## Calculated values of mean nearest-neighbour distance and density across crystals that contain nitrogen

Using SevenNet-0+D3(BJ) as implemented in SevenNet, we computed the mean nearest-neighbour distance and density of 13 crystals that contain nitrogen. The table below summarizes these values. The mean atomic mass listed here is fixed by the formula and is therefore not an outcome of the calculations.

```
crystal    structure  mean atomic mass (u)  mean nearest-neighbour distance (Å)  density (g/cm³)
AlB3N4          Imm2                    14                                1.500              2.4
YAl2GaN4       P-42m                    34                                1.978              4.4
MnSiN2          P3m1                    28                                1.781              4.6
ZnSiN2           R3m                    30                                1.787              4.8
Be2SiSnN4       Ama2                    28                                1.783              4.8
Be2SiSnN4      I-42m                    28                                1.800              4.8
AlGa2N3         P3m1                    35                                1.921              5.2
AlGa5N6         P3m1                    38                                1.935              5.6
HfTiBr2N2     P2_1/m                    69                                2.235              5.9
HfSi2N4           Cc                    42                                1.762              6.4
Y2GaIn2N5       R-3m                    55                                2.316              7.1
ZrRuN2          R-3m                    55                                2.203              8.6
TaN           I4_1md                    97                                2.224             15.1
```

Crystals with a higher mean atomic mass tend to have a higher density as well. An exception is YAl2GaN4: its mean atomic mass is higher than that of Be2SiSnN4 (Ama2) (34 u against 28 u), yet its density is lower (4.4 g/cm³ against 4.8 g/cm³). The lower density of YAl2GaN4 compared with Be2SiSnN4 (Ama2), despite its heavier atoms, follows from its volume per atom of 12.570 Å³, which exceeds the 9.581 Å³ of Be2SiSnN4 (Ama2). Among these crystals, TaN has the highest density at 15.1 g/cm³, while AlB3N4 has the lowest at 2.4 g/cm³.